Each row is one of 8 point defects in crystals that contain magnesium. The columns give the substitution energy, change in volume per atom and distance to the site's neighbours. These are calculated values, obtained with MACE-MPA-0 in MACE.

\begin{tabular}{lrrrrr}
\hline
crystal & crystal structure & defect & substitution energy (eV) & change in volume (\%) & mean distance to neighbours (Å) \\
\hline
Mg3TeSeS & P3m1 & Sb-doped, cell of 24 atoms & 3.57 & 2.6 & 2.8990 \\
Mg4HfN4 & P-43m & O-doped, cell of 36 atoms & -2.73 & 0.6 & 2.1672 \\
MgCo2 & P6\_3/mmc & Ni-doped, cell of 36 atoms & -0.23 & 0.0 & 2.4587 \\
Mg2Si & antifluorite & Ag-doped, cell of 48 atoms & 0.26 & -0.4 & 2.7676 \\
Mg3ZnO4 & Pm-3m & Li-doped, cell of 32 atoms & -0.84 & -0.6 & 2.1821 \\
Ba2MgInGe2 & Pmm2 & Mn-doped, cell of 24 atoms & 0.79 & -1.2 & 2.5322 \\
MgZn3Cd2O6 & P3m1 & B-doped, cell of 36 atoms & -0.80 & -3.4 & 1.5473 \\
CaMgSi & Pnma & Ta-doped, cell of 24 atoms & 2.47 & -4.8 & 3.1402 \\
\hline
\end{tabular}

Sb-doped Mg3TeSeS has the highest substitution energy in the table, 3.57 eV. O-doped Mg4HfN4 has the lowest substitution energy, -2.73 eV. Sorting by distance to the site's neighbours roughly sorts by substitution energy too. Crystals with a larger distance to the site's neighbours mostly have a higher substitution energy. One exception is O-doped Mg4HfN4. It has a larger distance to the site's neighbours than B-doped MgZn3Cd2O6 (2.1672 Å against 1.5473 Å), but its substitution energy is lower (-2.73 eV against -0.80 eV).

Each defect is neutral. The reference for added or removed atoms is the pure element.